### Table of crystals that contain niobium with minimum optical phonon frequency and formation energy

We calculate minimum optical phonon frequency and formation energy for 12 crystals that contain niobium with SevenNet-l3i5+D3(BJ), running SevenNet, and list the results below. The mean atomic mass follows from the formula of each crystal and is no output of the calculations.

```json
[
  {"crystal": "NbRhGe", "structure": "half-Heusler", "min. optical phonon at Γ (cm⁻¹)": 174.33, "mean atomic mass (u)": 89, "formation energy (eV/atom)": -0.497},
  {"crystal": "NbRhPb", "structure": "half-Heusler", "min. optical phonon at Γ (cm⁻¹)": 142.38, "mean atomic mass (u)": 134, "formation energy (eV/atom)": -0.011},
  {"crystal": "LaYNb2O8", "structure": "I-4", "min. optical phonon at Γ (cm⁻¹)": 89.90, "mean atomic mass (u)": 45, "formation energy (eV/atom)": -3.123},
  {"crystal": "LiTaNbAgO6", "structure": "R3", "min. optical phonon at Γ (cm⁻¹)": 80.13, "mean atomic mass (u)": 48, "formation energy (eV/atom)": -2.209},
  {"crystal": "Na2TaNbO6", "structure": "R3", "min. optical phonon at Γ (cm⁻¹)": 66.74, "mean atomic mass (u)": 42, "formation energy (eV/atom)": -2.576},
  {"crystal": "Li2TaNbO6", "structure": "P4mm", "min. optical phonon at Γ (cm⁻¹)": 51.78, "mean atomic mass (u)": 38, "formation energy (eV/atom)": -2.534},
  {"crystal": "RbLiTaNbO6", "structure": "R3m", "min. optical phonon at Γ (cm⁻¹)": 46.66, "mean atomic mass (u)": 46, "formation energy (eV/atom)": -2.517},
  {"crystal": "Sr2NbAlO6", "structure": "P4/mmm", "min. optical phonon at Γ (cm⁻¹)": 30.53, "mean atomic mass (u)": 39, "formation energy (eV/atom)": -2.989},
  {"crystal": "MgTaNbO6", "structure": "P-42_1m", "min. optical phonon at Γ (cm⁻¹)": -50.39, "mean atomic mass (u)": 44, "formation energy (eV/atom)": -2.759},
  {"crystal": "Na2TaNbO6", "structure": "P4mm", "min. optical phonon at Γ (cm⁻¹)": -76.69, "mean atomic mass (u)": 42, "formation energy (eV/atom)": -2.552},
  {"crystal": "NbAlO4", "structure": "P-4m2", "min. optical phonon at Γ (cm⁻¹)": -81.25, "mean atomic mass (u)": 31, "formation energy (eV/atom)": -2.562},
  {"crystal": "LiNbSbHO6", "structure": "R3", "min. optical phonon at Γ (cm⁻¹)": -1364.02, "mean atomic mass (u)": 32, "formation energy (eV/atom)": -1.752}
]
```

The minimum optical phonon frequency spans from -1364.02 cm⁻¹ for LiNbSbHO6 to 174.33 cm⁻¹ for NbRhGe. The table shows the mean atomic mass mostly following the minimum optical phonon frequency: higher minimum optical phonon frequency, higher mean atomic mass. Li2TaNbO6 and MgTaNbO6 do not fit the tendency. With the higher minimum optical phonon frequency (51.78 cm⁻¹ against -50.39 cm⁻¹), Li2TaNbO6 still has the lower mean atomic mass (38 u against 44 u). Any negative frequency in this table marks an imaginary mode, and an imaginary mode tells us the structure is not stable in this form.